**Crystals that contain boron, calculated mean nearest-neighbour distance, formation energy and minimum direct gap**

Each row gives the mean nearest-neighbour distance, formation energy and minimum direct gap of one of 19 crystals that contain boron, as calculated with PBE in VASP 6.6.1.

```
crystal	mean nearest-neighbour distance (Å)	formation energy (eV/atom)	minimum direct gap (eV)
BAsO4 (P3_121)	1.5210	-1.629	3.9
Al6GaBAs8 (P-42m)	2.3717	-0.348	1.1
ZrAlAg2BO6 (R3m)	1.7969	-1.946	1.0
AlB2P3 (P3m1)	2.0336	-0.237	1.4
Ba2CdB6O12 (R-3)	1.5450	-2.507	4.7
Ga2In3BN6 (P3m1)	1.9288	0.038	0.1
B3AsPN (P3m1)	1.8117	-0.011	0.2
AlBPN (P3m1)	1.7769	-0.760	1.3
Ga2InBN4 (P3m1)	1.8326	-0.110	0.7
B4Sb3P (Amm2)	2.1255	0.286	0.6
KBS2 (R3m)	2.1329	-0.222	0.4
B6PN5 (Cm)	1.6044	-0.731	2.1
GaB3Sb2P2 (R3m)	2.1114	0.098	0.5
BaBPF10 (P-62m)	1.6285	-3.049	7.3
B4SbAs2P (Pmm2)	2.0458	0.035	0.8
AlGaBAs3 (C222_1)	2.2447	-0.182	1.1
B2SbAs (P-4m2)	2.1603	0.239	0.9
YScB2N4 (Cm)	1.6678	-0.904	0.7
Al2B2PN3 (Amm2)	1.7797	-0.429	0.5
```

Of all entries, Al6GaBAs8 has the largest mean nearest-neighbour distance, at 2.3717 Å, and BAsO4 the smallest, at 1.5210 Å. Formation energy and mean nearest-neighbour distance tend to rise together in this table.

An exception: Ga2In3BN6, with formation energy 0.038 eV/atom, has a mean nearest-neighbour distance of 1.9288 Å, while Al6GaBAs8, with formation energy −0.348 eV/atom, has 2.3717 Å. So Ga2In3BN6 has the higher formation energy, but its mean nearest-neighbour distance is smaller. The trend fails for B6PN5 and ZrAlAg2BO6 as well: although B6PN5 has the higher formation energy of the two (−0.731 eV/atom, compared with −1.946 eV/atom for ZrAlAg2BO6), its mean nearest-neighbour distance of 1.6044 Å is smaller than the 1.7969 Å of ZrAlAg2BO6.